Calculations with VASP at the PBEsol level supply the distance to the site's neighbours, change in volume per atom and substitution energy of the 9 indium-doped crystals that contain sulfur assembled in the table.

| crystal | crystal structure | defect | mean distance to neighbours (Å) | change in volume (%) | substitution energy (eV) |
|---|---|---|---|---|---|
| Zn3Al2S6 | R3 | In-doped, cell of 33 atoms | 2.61 | 3.059 | 1.798 |
| Zn6SeS5 | P3m1 | In-doped, cell of 36 atoms | 2.63 | 2.700 | 1.723 |
| Cd4TeSe2S | P3m1 | In-doped, cell of 32 atoms | 2.64 | 1.157 | 0.689 |
| MgZn5Se3S3 | P3m1 | In-doped, cell of 36 atoms | 2.67 | 2.425 | 1.695 |
| MgZn3Se2S2 | P3m1 | In-doped, cell of 32 atoms | 2.67 | 2.523 | 1.540 |
| Cd3TeSeS | P3m1 | In-doped, cell of 36 atoms | 2.70 | 0.912 | 0.654 |
| Mg3Se2S | Imm2 | In-doped, cell of 30 atoms | 2.72 | 1.897 | 2.493 |
| Ge3TeSeS | P3m1 | In-doped, cell of 24 atoms | 2.85 | 0.805 | -0.155 |
| SnPbSeS | R3m | In-doped, cell of 28 atoms | 2.87 | -0.594 | 0.309 |

Taken together, the entries show the substitution energy growing with the change in volume per atom in most cases, so that a larger change in volume per atom mostly goes with a higher substitution energy. One pair that goes against it is In-doped Zn6SeS5 and In-doped Mg3Se2S. Although In-doped Zn6SeS5 has the larger change in volume per atom, 2.700 % compared with 1.897 %, its substitution energy of 1.723 eV is lower than the 2.493 eV of In-doped Mg3Se2S. The 3 crystals that contain tellurium have a mean substitution energy of 0.396 eV, compared with 1.593 eV for the remainder.